Calculations with VASP 6.6.1 at the PBEsol level furnish the density of states near the Fermi level, Drude plasma energy, product of resistivity and mean free path and volume per atom of the 7 crystals of space group P-3m1 collected in the following table.

```
crystal   DOS within 0.2 eV of the Fermi level (states/eV per atom)  Drude plasma energy (eV)  resistivity × mean free path (×10⁻¹⁶ Ω m²)  volume per atom (Å³)
CaSi2Ge2                                                      0.264                     4.544                                       20.66                 20.74
Nb2Mo                                                         0.846                     8.188                                        5.63                 16.62
TiAl2                                                         0.928                     5.447                                        7.75                 16.29
Pt2Si3                                                        0.432                     6.820                                        9.24                 15.80
Hf2PC                                                         0.522                     3.676                                       13.91                 14.77
PtRu2                                                         1.090                     6.620                                        5.62                 13.91
TiNb2CN2                                                      0.418                     7.587                                        6.53                 10.30
```

No crystal in the table exceeds PtRu2 in density of states near the Fermi level (1.090 states/eV per atom), and none falls below CaSi2Ge2 (0.264 states/eV per atom). A larger product of resistivity and mean free path tends to go with a lower density of states near the Fermi level in this table. The tendency does not hold for Hf2PC and TiNb2CN2. Although the product of resistivity and mean free path of Hf2PC is larger (13.91 ×10⁻¹⁶ Ω m² as against 6.53 ×10⁻¹⁶ Ω m²), its density of states near the Fermi level of 0.522 states/eV per atom is higher than the 0.418 states/eV per atom of TiNb2CN2.